A table of distance to the site's neighbours and substitution energy for point defects in crystals that contain titanium

The table below lists the distance to the site's neighbours and substitution energy of 17 point defects in crystals that contain titanium, calculated with PBE in VASP.

| crystal | crystal structure | defect | mean distance to neighbours (Å) | substitution energy (eV) |
|---|---|---|---|---|
| Ti2AlPt2P | R3m | Co-doped, cell of 24 atoms | 2.4410 | 0.665 |
| TiTeSe | – | I-doped, sheet, cell of 36 atoms | 2.8926 | -0.245 |
| TiNiSn | I-4m2 | Ir-doped, +0.75% biaxial strain in the (001) plane, cell of 24 atoms | 2.6424 | -0.007 |
| HfTi3CN3 | P4/mmm | S-doped, cell of 32 atoms | 2.4112 | 1.278 |
| Hf2TiC3 | P-3m1 | Mn-doped, cell of 24 atoms | 2.1989 | 2.694 |
| TiAlGa | I-4m2 | Sn-doped, cell of 24 atoms | 2.8637 | 1.073 |
| TiN | rock salt | Cl-doped, cell of 32 atoms | 2.3963 | 3.858 |
| Ti8C5 | R-3m | Sc-doped, cell of 26 atoms | 2.2515 | 0.444 |
| Ti2CN | P4/mmm | W-doped, cell of 32 atoms | 2.1570 | 2.141 |
| ZrHf2TiO8 | Pm | N-doped, cell of 24 atoms | 2.1344 | 5.587 |
| HfTiC2 | R-3m | P-doped, cell of 28 atoms | 2.4158 | 0.457 |
| LiTi2O4 | spinel | Na-doped, cell of 28 atoms | 2.1311 | 0.925 |
| HfTi2N3 | P-3m1 | Nb-doped, cell of 24 atoms | 2.2331 | 1.328 |
| Ti6Al16Ir7 | Fm-3m | Zr-doped, cell of 29 atoms | 3.0879 | -0.492 |
| ZrTiN2 | R-3m | Sn-doped, cell of 28 atoms | 2.2128 | 6.112 |
| Sr2HfTiO6 | I4/m | N-doped, cell of 30 atoms | 2.0589 | 5.367 |
| KNaTiF6 | F-43m | Cs-doped, cell of 36 atoms | 3.0936 | 0.109 |

In most cases a crystal with a larger distance to the site's neighbours than another has a lower substitution energy. One pair that goes against it is Cl-doped TiN (distance to the site's neighbours 2.3963 Å, substitution energy 3.858 eV) and Na-doped LiTi2O4 (distance to the site's neighbours 2.1311 Å, substitution energy 0.925 eV). Cl-doped TiN has the larger distance to the site's neighbours, yet its substitution energy is higher. With 2.1570 Å and 2.1344 Å, W-doped Ti2CN and N-doped ZrHf2TiO8 are close in distance to the site's neighbours, yet their substitution energy is quite different, 2.141 eV and 5.587 eV.

These are neutral defects, and their energies refer to exchange of atoms with the pure elements.